For 7 crystals that contain tantalum, the densities of states near the Fermi level were calculated with WC, using Elk 10.4.9. The results are gathered in the table below. The crystal structures were relaxed beforehand with PBEsol, a different method from the one used for these values. We should keep in mind that the mean atomic mass is taken from the formula. It is not a calculated result.

| crystal | DOS within 0.2 eV of the Fermi level (states/eV per atom) | mean atomic mass (u) |
|---|---|---|
| Hf3TaC4 (Pm-3m) | 0.2 | 95.6 |
| TaNbSi (P3m1) | 0.5 | 100.6 |
| Ta3C2 (P6_3/mmc) | 0.6 | 113.4 |
| TaNbGe (P3m1) | 0.5 | 115.5 |
| TaNbRu2 (P4/mmm) | 0.8 | 119.0 |
| Ta2CoCuSn2 (P3m1) | 0.7 | 120.3 |
| Ta6CuAu (Pm-3) | 1.4 | 168.3 |

- There is a tendency in the table for the density of states near the Fermi level to be higher where the mean atomic mass is higher.
- An exception is TaNbGe. Its mean atomic mass (115.5 u) is higher than that of Ta3C2 (113.4 u), while its density of states near the Fermi level (0.5 states/eV per atom) is lower than that of Ta3C2 (0.6 states/eV per atom).
- The density of states near the Fermi level of Ta6CuAu, 1.4 states/eV per atom, is the highest in the table, while that of Hf3TaC4, 0.2 states/eV per atom, is the lowest.